# Point defects in crystals that contain indium: outward shift of the neighbours, defect formation energy and maximum shift of a host atom

Below are MACE-MPA-0 results for 11 point defects in crystals that contain indium. The calculations were run in MACE 0.3.16 and give the outward shift of the neighbours, defect formation energy and maximum shift of a host atom of each crystal.

```
crystal      crystal structure                                                      defect  mean outward shift of neighbours (Å)  defect formation energy (eV)  max. shift of a host atom (Å)
AlIn3O6                     R3           Al-on-In antisite (site 2 of 3), cell of 40 atoms                                 -0.18                          -3.0                           0.25
GaIn2Te3                  Immm                  Te vacancy (site 1 of 2), cell of 29 atoms                                  0.18                           1.1                           0.26
In3AsPN                   P3m1                                As vacancy, cell of 23 atoms                                 -0.28                           1.2                           0.45
AlIn2AsP2                P-3m1                                As vacancy, cell of 23 atoms                                  0.07                           0.1                           0.09
InP                zinc blende                                 P vacancy, cell of 31 atoms                                 -0.40                           1.4                           0.40
GaInAs2                    R3m                         Ga-on-In antisite, cell of 28 atoms                                 -0.13                          -0.3                           0.14
GaIn3Sb2As2                 Pm                  In vacancy (site 2 of 3), cell of 31 atoms                                 -0.49                           1.1                           0.58
Al2GaIn3P6                P3m1                   P vacancy (site 3 of 6), cell of 35 atoms                                 -0.42                           1.4                           0.45
AlGa2InO6                   Cm                  Ga vacancy (site 1 of 2), cell of 29 atoms                                  0.18                           9.3                           0.35
InAg9SnSb                 P4mm  Ag vacancy (next to 8 Ag, 2 In and 2 Sn), cell of 23 atoms                                 -0.03                           0.4                           0.09
InAlSb2                  P-4m2                                Al vacancy, cell of 31 atoms                                 -0.23                           1.3                           0.25
```

Crystals with a larger maximum shift of a host atom tend to have a smaller outward shift of the neighbours. The trend is not strict. The trend does not hold for the Ga vacancy in AlGa2InO6 and the Ga-on-In antisite in GaInAs2. The Ga vacancy in AlGa2InO6 has a larger maximum shift of a host atom than the Ga-on-In antisite in GaInAs2 (0.35 Å and 0.14 Å). Its outward shift of the neighbours of 0.18 Å is still larger than the -0.13 Å of the Ga-on-In antisite in GaInAs2. The defects considered here carry no charge. Atoms removed or added are exchanged with the pure elements.